All entries are calculated values: the defect formation energy and maximum shift of a host atom of 9 point defects in crystals that contain carbon, computed with PET-OMat-S using UPET.

```
crystal   crystal structure                                                                         defect  defect formation energy (eV)  max. shift of a host atom (Å)
Nb2C                   Pnma                                              Nb interstitial, cell of 25 atoms                         7.125                            2.5
GeC                   P-6m2                                              Ge interstitial, cell of 37 atoms                         6.665                            2.1
ZrWBC                   R3m                                               W interstitial, cell of 29 atoms                         7.839                            1.8
TaNb2CN2               Immm                                                   Nb vacancy, cell of 29 atoms                         0.979                            0.3
SiC3                    R3m  C-on-Si antisite, −0.75% biaxial strain in the (0001) plane, cell of 28 atoms                        −0.478                            0.2
TiVCN                   R3m                                               H interstitial, cell of 29 atoms                         1.363                            0.2
Sc4CCl4O                  –                        C-on-Cl antisite (site 1 of 2), sheet, cell of 20 atoms                         5.054                            0.2
HfNbCN                  R3m                                                   Hf vacancy, cell of 27 atoms                         4.055                            0.2
ZrHf2CN2               Imm2                                              N-on-C antisite, cell of 30 atoms                        −1.449                            0.0
```

The W interstitial in ZrWBC and the N-on-C antisite in ZrHf2CN2 mark the two ends of the defect formation energy range, at 7.839 eV and −1.449 eV respectively. Maximum shift of a host atom and defect formation energy are positively correlated in this set: crystals whose maximum shift of a host atom is larger mostly have a higher defect formation energy. Compared with the C-on-Cl antisite in Sc4CCl4O, the Nb vacancy in TaNb2CN2 combines a larger maximum shift of a host atom (0.3 Å versus 0.2 Å) with a lower defect formation energy (0.979 eV versus 5.054 eV), contrary to the tendency stated above. Averaged over the 4 crystals that contain nitrogen, the defect formation energy is 1.237 eV. For the remaining crystals the mean is 5.241 eV.

The defects are neutral, and their energies refer to atoms exchanged with the pure elements.